Calculated elastic constant C33 and density for crystals of space group P3m1

For 10 crystals of space group P3m1, we calculated the elastic constant C33 and density with PET-OMat-S, using UPET 0.3.1. The results are collected in the following table. The mean atomic mass in the table is not a calculated result. It follows directly from the formula.

```json
[
  {"crystal": "TiTaNb4N6", "C33 (GPa)": 350, "mean atomic mass (u)": 57.0, "density (g/cm³)": 8.7},
  {"crystal": "Al2BiP", "C33 (GPa)": 106, "mean atomic mass (u)": 73.5, "density (g/cm³)": 4.6},
  {"crystal": "CoNi4Cu2Pt", "C33 (GPa)": 308, "mean atomic mass (u)": 77.0, "density (g/cm³)": 10.8},
  {"crystal": "CoRh", "C33 (GPa)": 387, "mean atomic mass (u)": 80.9, "density (g/cm³)": 10.6},
  {"crystal": "MnZnTeSe", "C33 (GPa)": 84, "mean atomic mass (u)": 81.7, "density (g/cm³)": 6.1},
  {"crystal": "GaIn2As3", "C33 (GPa)": 101, "mean atomic mass (u)": 87.4, "density (g/cm³)": 5.2},
  {"crystal": "AlPbP", "C33 (GPa)": 85, "mean atomic mass (u)": 88.4, "density (g/cm³)": 5.6},
  {"crystal": "Zn5CuTe6", "C33 (GPa)": 89, "mean atomic mass (u)": 96.3, "density (g/cm³)": 5.5},
  {"crystal": "Zn5HgTe4Se2", "C33 (GPa)": 87, "mean atomic mass (u)": 99.7, "density (g/cm³)": 5.8},
  {"crystal": "Hg6Se5S", "C33 (GPa)": 70, "mean atomic mass (u)": 135.9, "density (g/cm³)": 7.5}
]
```

Of all crystals here, Hg6Se5S comes out with the lowest elastic constant C33, 70 GPa. At the other end is CoRh, with 387 GPa. On the whole, a higher elastic constant C33 tends to come with a lower mean atomic mass. Zn5CuTe6 and MnZnTeSe go against this tendency. With an elastic constant C33 of 89 GPa, Zn5CuTe6 is above MnZnTeSe (84 GPa), while the mean atomic mass of Zn5CuTe6, 96.3 u, is higher than that of MnZnTeSe, 81.7 u. Likewise, CoRh does not follow the tendency when set beside Al2BiP. Its elastic constant C33 (387 GPa) is higher than that of Al2BiP (106 GPa), while its mean atomic mass (80.9 u) is higher than that of Al2BiP (73.5 u). If you take only the 3 crystals that contain selenium, the mean elastic constant C33 is 80 GPa, compared with 204 GPa for the rest.